Computed change in volume per atom, distance to the site's neighbours, substitution energy and density of states near the Fermi level of some indium-doped crystals

Here we compare 10 indium-doped crystals by their change in volume per atom, distance to the site's neighbours, substitution energy and density of states near the Fermi level. The values are not measured but calculated, with PBEsol in the unnamed code.

\begin{tabular}{lrrrrrr}
\hline
crystal & crystal structure & defect & change in volume (\%) & mean distance to neighbours (Å) & substitution energy (eV) & DOS within 0.4 eV of the Fermi level (states/eV per atom) \\
\hline
MgCrF6 & R-3 & In-doped, cell of 32 atoms & 4.4 & 2.07 & 1.733 & 0.378 \\
BaRuO3 & P6\_3/mmc & In-doped, cell of 40 atoms & 2.5 & 2.14 & -0.464 & 0.580 \\
HfNi2Si2 & I4/mmm & In-doped, cell of 25 atoms & 3.3 & 2.45 & 2.629 & 0.579 \\
Si3Sn & R-3m & In-doped, cell of 32 atoms & -0.1 & 2.53 & 0.356 & 0.103 \\
MoP & WC type & In-doped, cell of 36 atoms & 2.0 & 2.58 & 4.362 & 0.393 \\
NiPt3Si3Ge & Pm & In-doped, cell of 32 atoms & 1.8 & 2.72 & 0.592 & 0.267 \\
PdSe2 & Pa-3 & In-doped, cell of 24 atoms & 3.5 & 2.78 & 0.351 & 0.559 \\
LiAg2Sn & Heusler & In-doped, cell of 32 atoms & -0.3 & 2.82 & 0.021 & 0.238 \\
TaAl3 & I4/mmm & In-doped, cell of 36 atoms & 1.1 & 2.87 & 0.974 & 0.196 \\
Li7Sn2 & Cmmm & In-doped, cell of 36 atoms & 0.4 & 3.02 & 0.901 & 0.210 \\
\hline
\end{tabular}

Of all the crystals listed, In-doped BaRuO3 has the highest density of states near the Fermi level (0.580 states/eV per atom) and In-doped Si3Sn the lowest (0.103 states/eV per atom). On the whole, the change in volume per atom is larger where the density of states near the Fermi level is higher, though the tendency is not without exceptions. An exception is In-doped BaRuO3: its density of states near the Fermi level is higher than that of In-doped MgCrF6 (0.580 states/eV per atom against 0.378 states/eV per atom), yet its change in volume per atom is smaller (2.5 % against 4.4 %). The comparison of In-doped LiAg2Sn with In-doped TaAl3 provides a further case. For In-doped LiAg2Sn the density of states near the Fermi level is 0.238 states/eV per atom, which is higher than the 0.196 states/eV per atom found for In-doped TaAl3, and yet the change in volume per atom of In-doped LiAg2Sn, at -0.3 %, is smaller than that of In-doped TaAl3, at 1.1 %. Dividing the table into the 3 crystals that contain tin and those that do not gives mean density of states near the Fermi level values of 0.184 states/eV per atom and 0.422 states/eV per atom respectively. The defect energies are for neutral defects, with atoms exchanged with the pure elements.